### Elastic constant C11, transverse speed of sound and formation energy of crystals that contain antimony

Calculated elastic constant C11, transverse speed of sound and formation energy for 15 crystals that contain antimony. Method: PET-OMat-S. Code: UPET 0.3.1.

```
crystal      structure  C11 (GPa)  transverse speed of sound (km/s)  formation energy (eV/atom)
GaIn3Sb4         P-43m      52.30                              1.85                       −0.11
ZnGeSb2          I-42d      59.25                              1.98                        0.00
CaMg2Sb2         P-3m1      76.49                              2.54                       −0.71
Al2InSb3          P3m1      78.02                              2.22                       −0.12
AlSb              Pa-3      78.30                              2.30                       −0.04
ZnAlSbS            R3m      84.02                              2.56                       −0.43
AlGa4Sb2As3        R3m      97.26                              2.56                       −0.23
Ga3SbAs2          P3m1      98.83                              2.53                       −0.24
Ga5SbAs4           R3m     107.29                              2.64                       −0.27
Al5SbAs3P          R3m     117.55                              3.25                       −0.41
Ga2BSbAs2         P3m1     134.06                              2.92                       −0.05
MnCo2Sb        Heusler     202.55                              2.75                       −0.09
B6Sb5As           P3m1     220.18                              3.79                        0.35
Nb3Sb            Pm-3n     237.01                              2.44                       −0.26
B4SbAs2P         P-42m     239.19                              4.66                        0.07
```

B4SbAs2P has the highest transverse speed of sound in the table, 4.66 km/s. GaIn3Sb4 has the lowest, 1.85 km/s. Most crystals here follow one pattern. The higher the elastic constant C11, the higher the transverse speed of sound. A few break it. One case that does not fit: Nb3Sb against Ga5SbAs4. The elastic constant C11 of Nb3Sb is higher (237.01 GPa against 107.29 GPa). Its transverse speed of sound is lower (2.44 km/s against 2.64 km/s).